Listed below are the calculated formation energy and volume per atom of 11 crystals that contain indium. The calculations were done with PBE in CP2K. Unlike the other columns, the mean atomic mass does not come from the calculations but simply from the formula.

```
crystal,formation energy (eV/atom),mean atomic mass (u),volume per atom (Å³)
Y2GaInO6 (P-6m2),-2.6019,45.83,13.724
LuInO3 (R32),-2.4796,67.56,13.760
ScGa2InO6 (P-3m1),-2.1594,39.52,11.771
InI (zinc blende),-0.5495,120.86,61.392
LaInRh2Sn (I4mm),-0.5275,115.65,23.001
InS (wurtzite),-0.3412,73.44,29.122
AlGaIn2As4 (P3m1),-0.2974,78.25,26.777
Al2In4Sb3P3 (P3m1),-0.1944,80.95,29.433
In3Sb2P (P3m1),-0.1231,103.16,33.309
InBi (zinc blende),0.0083,161.90,40.601
In4Sb3As (Cmmm),0.1025,112.44,27.024
```

In most cases, a higher mean atomic mass goes together with a larger volume per atom. A comparison of LaInRh2Sn with InS runs against this tendency: LaInRh2Sn has a higher mean atomic mass (115.65 u against 73.44 u), and yet its volume per atom, 23.001 Å³, is smaller than the 29.122 Å³ of InS. The comparison of In4Sb3As with Al2In4Sb3P3 gives a further counterexample. The mean atomic mass is higher for In4Sb3As (112.44 u) than for Al2In4Sb3P3 (80.95 u), while the volume per atom is smaller for In4Sb3As (27.024 Å³) than for Al2In4Sb3P3 (29.433 Å³).